**Crystals of space group P3m1: calculated maximum zone-centre phonon frequency without LO shift, minimum optical phonon frequency and Fermi velocity**

Using CP2K with PBEsol, we computed the maximum zone-centre phonon frequency without LO shift, minimum optical phonon frequency and Fermi velocity of 8 crystals of space group P3m1, and the table reports the results. The column for the mean atomic mass is derived from the formula rather than from the calculations.

```
crystal  mean atomic mass (u)  max. phonon at Γ, no LO shift (cm⁻¹)  min. optical phonon at Γ (cm⁻¹)  mean Fermi velocity (×10⁵ m/s)
NbSiC2                   36.3                                   716                            147.3                             3.1
NbVN2                    43.0                                   668                            112.8                             2.8
GaCuSO                   45.3                                   357                             28.1                             3.9
NbGaN2                   47.7                                   591                            111.4                             3.8
Ni2SeS                   57.1                                   386                             54.8                             4.0
TaSiC2                   58.3                                   727                            143.2                             3.5
SiGe2Pb                  95.1                                   355                             27.8                             4.6
CdGeBiN                 102.0                                   579                             46.6                             4.1
```

Crystals with a higher minimum optical phonon frequency tend to have a higher maximum zone-centre phonon frequency without LO shift as well, although the trend is not strict. An example that departs from the trend is NbSiC2. Its minimum optical phonon frequency of 147.3 cm⁻¹ lies above the 143.2 cm⁻¹ of TaSiC2, yet its maximum zone-centre phonon frequency without LO shift is lower: 716 cm⁻¹ against 727 cm⁻¹.